I calculated the mean nearest-neighbour distance, ionisation energy and electron affinity of 10 films that contain nitrogen with PBE in GPAW and list the results in the table below.

```
crystal,crystal structure,film,mean nearest-neighbour distance (Å),ionisation energy (eV),electron affinity (eV)
InN(110),zinc blende,5.4 Å,2.1067,5.154,4.55
Ge6Sb2N4O3(110),–,"9 Å, Sb at the surface",1.9308,4.817,4.39
AlBN2(11-20),P3m1,7.1 Å,1.6323,4.952,2.85
SiGeN2O(010),Cm,4.5 Å,1.7025,6.315,5.72
YScInN3(010),Imm2,7.1 Å,2.2921,3.891,2.68
WSiN2(11-20),P3m1,4.3 Å,1.8452,4.232,4.13
Sc2AlN3(10-10),P-3m1,5.4 Å,1.9464,4.929,3.09
YN(001),rock salt,7.4 Å,2.3691,3.166,2.80
NbNO(110),I4_1md,8.4 Å,1.8762,6.276,4.54
ZnGeN2(100),Pna2_1,13.8 Å,1.8863,5.452,4.44
```

Crystals with a higher ionisation energy tend to have a larger electron affinity as well. An exception is found for AlBN2(11-20) and Ge6Sb2N4O3(110): the ionisation energy of AlBN2(11-20) is higher (4.952 eV against 4.817 eV), yet its electron affinity is smaller (2.85 eV against 4.39 eV). In terms of ionisation energy, SiGeN2O(010) (6.315 eV) and YN(001) (3.166 eV) mark the two ends of the set. The 3 crystals that contain oxygen have a mean ionisation energy of 5.803 eV, against 4.539 eV for the rest.